**Calculated density of states near the Fermi level, mean nearest-neighbour distance and formation energy of crystals that contain tantalum**

Calculations with PBEsol in GPAW supply the density of states near the Fermi level, mean nearest-neighbour distance and formation energy of 19 crystals that contain tantalum, and these values make up the table below.

<table>
<tr><th>crystal</th><th>structure</th><th>DOS within 0.2 eV of the Fermi level (states/eV per atom)</th><th>mean nearest-neighbour distance (Å)</th><th>formation energy (eV/atom)</th></tr>
<tr><td>LiTa3</td><td>Pm-3n</td><td>1.20</td><td>2.6350</td><td>0.46</td></tr>
<tr><td>TaNbRu2</td><td>P4/mmm</td><td>0.88</td><td>2.6989</td><td>-0.25</td></tr>
<tr><td>Ti2TaNi2Si3</td><td>Pm</td><td>0.84</td><td>2.3941</td><td>-0.45</td></tr>
<tr><td>Ta4PtSnC4</td><td>P3m1</td><td>0.60</td><td>2.1362</td><td>0.14</td></tr>
<tr><td>TaWSiC</td><td>P3m1</td><td>0.59</td><td>2.2985</td><td>-0.20</td></tr>
<tr><td>TaNbCN</td><td>Pmm2</td><td>0.52</td><td>2.2203</td><td>-0.82</td></tr>
<tr><td>TaAl</td><td>WC type</td><td>0.50</td><td>2.8482</td><td>-0.18</td></tr>
<tr><td>TaMo3N4</td><td>P2/m</td><td>0.47</td><td>2.1680</td><td>-0.75</td></tr>
<tr><td>TaWO4</td><td>Cmmm</td><td>0.44</td><td>1.9932</td><td>-2.26</td></tr>
<tr><td>TaFeGe2O6</td><td>P4/mmm</td><td>0.43</td><td>2.0188</td><td>-1.52</td></tr>
<tr><td>TaAl6W</td><td>C2/m</td><td>0.41</td><td>2.6897</td><td>-0.21</td></tr>
<tr><td>TaO2</td><td>rutile</td><td>0.40</td><td>2.0117</td><td>-2.63</td></tr>
<tr><td>TaSnPb2O6</td><td>P4/mmm</td><td>0.36</td><td>2.1791</td><td>-1.74</td></tr>
<tr><td>TaNbC2</td><td>C2/m</td><td>0.35</td><td>2.2162</td><td>-0.67</td></tr>
<tr><td>HfTaCN</td><td>P4/mmm</td><td>0.31</td><td>2.2338</td><td>-1.23</td></tr>
<tr><td>Ti2TaNbC4</td><td>P4/mmm</td><td>0.31</td><td>2.1763</td><td>-0.83</td></tr>
<tr><td>HfTaAlC</td><td>P-3m1</td><td>0.31</td><td>2.3714</td><td>-0.64</td></tr>
<tr><td>MgTaO3</td><td>cubic perovskite</td><td>0.30</td><td>2.1490</td><td>-2.29</td></tr>
<tr><td>Hf2TaNbC4</td><td>P4/mmm</td><td>0.29</td><td>2.2467</td><td>-0.84</td></tr>
</table>

Of the crystals in the table, TaAl has the largest mean nearest-neighbour distance, at 2.8482 Å, and TaWO4 the smallest, at 1.9932 Å. On the whole, crystals with a higher formation energy also have a larger mean nearest-neighbour distance. One exception is Ta4PtSnC4. Its formation energy of 0.14 eV/atom exceeds the -0.84 eV/atom of Hf2TaNbC4, while its mean nearest-neighbour distance, at 2.1362 Å, is smaller than that of Hf2TaNbC4, at 2.2467 Å.